Calculated values of change in volume per atom and distance to the site's neighbours are given below for 11 point defects in crystals that contain phosphorus. All calculations used PBEsol and were run in GPAW 26.7.0.

| crystal | crystal structure | defect | change in volume (%) | mean distance to neighbours (Å) |
|---|---|---|---|---|
| In3As2P | Imm2 | 6.67% Ge | −0.5 | 2.485 |
| LiFeP | P4/nmm | Mo-doped, cell of 24 atoms | 2.6 | 2.357 |
| Al3As2P | P3m1 | 3.7% Sn | 0.6 | 2.581 |
| NbP | Fdd2 | 5.56% S, +0.75% biaxial strain in the (110) plane | −0.2 | 2.524 |
| Y2PF3 | Cmmm | C-doped, cell of 24 atoms | −3.8 | 2.529 |
| Au2P3 | C2/m | 16.7% Te | 9.1 | 2.756 |
| AlP | I-4m2 | Pb-doped, −2% biaxial strain in the (001) plane, cell of 32 atoms | 1.5 | 2.623 |
| Al5As3P2 | R3m | Zn-doped, cell of 40 atoms | −0.2 | 2.418 |
| SrIrP | P2_13 | 25% As | 2.4 | 2.398 |
| TaNb3AsP3 | C2 | 8.33% Se | 0.6 | 2.603 |
| Al3AsP2 | C222 | 12.5% Se | 0.5 | 2.528 |

The distance to the site's neighbours ranges from 2.357 Å for Mo-doped LiFeP to 2.756 Å for Au2P3 with 16.7% Te. No clear trend links distance to the site's neighbours with change in volume per atom across these crystals.